Computed density, elastic constant C33, bulk modulus and mean nearest-neighbour distance across crystals of four elements

The table below lists the density, elastic constant C33, bulk modulus and mean nearest-neighbour distance of 16 crystals of four elements, all calculated with PET-OMat-S in UPET 0.3.1.

<table>
<tr><th>crystal</th><th>structure</th><th>density (g/cm³)</th><th>C33 (GPa)</th><th>bulk modulus (GPa)</th><th>mean nearest-neighbour distance (Å)</th></tr>
<tr><td>SrHfSb2Te2</td><td>P4mm</td><td>7.283</td><td>75</td><td>45.22</td><td>3.09</td></tr>
<tr><td>Al3GaIn2Sb6</td><td>P3m1</td><td>4.766</td><td>93</td><td>43.53</td><td>2.73</td></tr>
<tr><td>Ba2Pd4As3P</td><td>P4mm</td><td>7.098</td><td>73</td><td>58.76</td><td>2.71</td></tr>
<tr><td>Sc6SiSnB</td><td>P-6</td><td>3.914</td><td>123</td><td>78.01</td><td>2.70</td></tr>
<tr><td>Ga4InSb4As</td><td>R3m</td><td>5.275</td><td>90</td><td>43.09</td><td>2.67</td></tr>
<tr><td>BaTaAl4Au4</td><td>P4mm</td><td>9.957</td><td>100</td><td>80.96</td><td>2.66</td></tr>
<tr><td>Ta4V6SiSn</td><td>P-3m1</td><td>10.504</td><td>293</td><td>181.36</td><td>2.61</td></tr>
<tr><td>Al4SbAs2P</td><td>P-42m</td><td>3.493</td><td>98</td><td>64.06</td><td>2.47</td></tr>
<tr><td>NiPd2IrGe2</td><td>P4/nmm</td><td>11.220</td><td>253</td><td>159.40</td><td>2.44</td></tr>
<tr><td>Be2CdHgSe4</td><td>P3m1</td><td>5.746</td><td>127</td><td>52.99</td><td>2.36</td></tr>
<tr><td>Ti4ZnPbC2</td><td>P-6m2</td><td>6.807</td><td>189</td><td>114.84</td><td>2.34</td></tr>
<tr><td>Mg2AlCuS4</td><td>I-42m</td><td>2.667</td><td>90</td><td>65.48</td><td>2.33</td></tr>
<tr><td>Cu2AuAsS4</td><td>P-42m</td><td>5.459</td><td>83</td><td>70.21</td><td>2.33</td></tr>
<tr><td>ScNi2RuO6</td><td>R3</td><td>5.487</td><td>247</td><td>171.36</td><td>1.99</td></tr>
<tr><td>Li2V3MnO8</td><td>R3m</td><td>3.829</td><td>153</td><td>113.39</td><td>1.97</td></tr>
<tr><td>ScAl3Ga2N6</td><td>P3m1</td><td>4.150</td><td>325</td><td>171.18</td><td>1.93</td></tr>
</table>

Among the crystals in the table, ScAl3Ga2N6 has the highest elastic constant C33 at 325 GPa, and Ba2Pd4As3P has the lowest at 73 GPa. As a rule of thumb for this set, the higher the bulk modulus, the higher the elastic constant C33, with some exceptions. An example that goes the other way: the bulk modulus of Cu2AuAsS4 (70.21 GPa) is higher than that of Be2CdHgSe4 (52.99 GPa), and still Cu2AuAsS4 has a lower elastic constant C33, 83 GPa compared with 127 GPa. Grouping the rows helps here: the crystals that contain scandium, 3 in all, have a mean elastic constant C33 of 232 GPa, and the others have a mean of 132 GPa.